**Films that contain sulfur: work function and mean nearest-neighbour distance**

The work function and mean nearest-neighbour distance shown below were not measured but calculated, with PBE in Quantum ESPRESSO, for 10 films that contain sulfur.

| crystal | crystal structure | film | work function (eV) | mean nearest-neighbour distance (Å) |
|---|---|---|---|---|
| Al2CS(11-20) | R-3m | 4.8 Å | 4.052 | 2.0421 |
| Ti3Sn3S2O10(010) | – | 10 Å, S at the surface | 5.723 | 2.0534 |
| AgBiS(010) | Pnma | 8.8 Å | 4.456 | 2.4976 |
| TeS2(001) | – | 10 Å, S at the surface | 6.275 | 2.5850 |
| NaCrSeS(11-20) | R3m | 5.5 Å | 4.059 | 2.4864 |
| YScPb2P2S2(110) | – | 12 Å, Sc at the surface | 3.723 | 2.7437 |
| YInPb2P2S2(110) | – | 12 Å, In at the surface | 4.497 | 2.8204 |
| CuS(001) | Cmcm | 21.9 Å | 3.757 | 2.2131 |
| Pb5TeS4(11-20) | R-3m | 6.5 Å | 4.277 | 2.7710 |
| ZrCS(010) | C2/m | 3.6 Å | 4.697 | 2.0171 |

For these crystals, the work function varies without any clear link to the mean nearest-neighbour distance. If we sort the table by work function, TeS2(001) comes out on top with 6.275 eV, and YScPb2P2S2(110) sits at the bottom with 3.723 eV.